Using GPAW with r2SCAN, the minimum direct gaps were calculated for 8 crystals that contain germanium. The table below shows what came out. The atomic positions and cell shapes come from an earlier relaxation with r2SCAN+rVV10. The mean atomic mass is not a result of the calculations. It follows directly from the chemical formula.

```
crystal,mean atomic mass (u),minimum direct gap (eV)
GeSe (Pnma),75.8,1.034
GeTe (Pnma),100.1,0.364
Ge4Te3Se (Pm),94.0,0.512
GeO (P4/nmm),44.3,2.198
GeH4 (C2/c),15.3,1.577
GeSnO2 (P4mm),55.8,2.095
ScGe2SbTe5 (P3m1),105.6,0.420
Ge2TeSe (P2_1/m),88.0,0.382
```

The crystal with the largest minimum direct gap is GeO (2.198 eV), and the one with the smallest minimum direct gap is GeTe (0.364 eV). As a rule, crystals with a higher mean atomic mass have a smaller minimum direct gap, though the rule does not hold in every case. Ge4Te3Se does not follow this pattern. Its mean atomic mass of 94.0 u is higher than the 88.0 u of Ge2TeSe, yet its minimum direct gap, 0.512 eV, is larger than that of Ge2TeSe (0.382 eV).